SevenNet 0.13.0 calculations with SevenNet-l3i5 provided the distance to the site's neighbours and change in volume per atom of the 9 point defects in crystals that contain molybdenum in the table.

| crystal | crystal structure | defect | mean distance to neighbours (Å) | change in volume (%) |
|---|---|---|---|---|
| NiMo | P4/mmm | 6.25% W, +1.6% biaxial strain in the (001) plane | 2.66 | 0.1 |
| NbMoN2 | Imm2 | 6.25% S | 2.40 | 2.5 |
| W3Mo | R-3m | 12.5% Cr, +1% biaxial strain in the (0001) plane | 2.73 | -0.4 |
| MoSi4C5 | P3m1 | Ga-doped, cell of 40 atoms | 2.02 | 1.2 |
| IrMo3 | Pm-3n | Ni-doped, cell of 32 atoms | 2.75 | -0.8 |
| MoSnO4 | I4_1md | W-doped, cell of 24 atoms | 2.01 | 0.4 |
| ScTaMo4 | F-43m | 6.25% W | 2.68 | 0.2 |
| GaMo2C | P6_3/mmc | Ge-doped, cell of 32 atoms | 2.92 | -0.1 |
| TiMoN2 | P-6 | Bi-doped, cell of 36 atoms | 2.40 | 4.4 |

In general, the distance to the site's neighbours is smaller where the change in volume per atom is larger. Although Bi-doped TiMoN2 has a larger change in volume per atom than W-doped MoSnO4 (4.4 % and 0.4 %), its distance to the site's neighbours of 2.40 Å is larger than the 2.01 Å of W-doped MoSnO4.